The following table gives the calculated mean nearest-neighbour distance, surface energy, work function and net spin moment per atom of 10 films with (110) faces. The calculations were carried out with PBE in Quantum ESPRESSO 7.5.

```
crystal        crystal structure    film  mean nearest-neighbour distance (Å)  surface energy (J/m²)  work function (eV)  net moment per atom (μB)
Fe(110)                      bcc   6.0 Å                               2.4538                  2.442                 4.9                     2.614
Ta2CoMo(110)             Heusler   4.5 Å                               2.5203                  2.434                 4.4                     0.001
FeNi(110)                 P4/mmm   5.3 Å                               2.4813                  2.357                 4.6                     1.736
Fe2NiRu(110)              P4/mmm   6.3 Å                               2.4786                  2.093                 4.9                     1.898
ZrCrRu2(110)              P4/mmm   6.7 Å                               2.6055                  1.998                 4.3                     0.518
Co2Pd(110)                I4/mmm   5.6 Å                               2.4426                  1.916                 4.8                     1.380
FeRh(110)              CsCl type  10.6 Å                               2.5675                  1.908                 4.8                     2.128
VCo2Si(110)              Heusler   4.0 Å                               2.3172                  1.904                 4.7                     0.210
MnNi2(110)                I4/mmm   5.6 Å                               2.4599                  1.883                 4.5                     1.662
MnGaNiAg(110)               P4mm   4.0 Å                               2.5298                  1.142                 4.3                     1.028
```

The largest net spin moment per atom in the table is found for Fe(110) (2.614 μB), and the smallest net spin moment per atom for Ta2CoMo(110) (0.001 μB). The net spin moment per atom and the work function are broadly related in the same sense, a larger net spin moment per atom usually going with a larger work function. An exception is provided by FeNi(110) and Co2Pd(110). The net spin moment per atom is larger for FeNi(110), at 1.736 μB compared with 1.380 μB, yet the work function of FeNi(110) is smaller, at 4.6 eV compared with 4.8 eV. When the 4 crystals that contain iron are taken separately, their net spin moments per atom average 2.094 μB. The other crystals average 0.800 μB.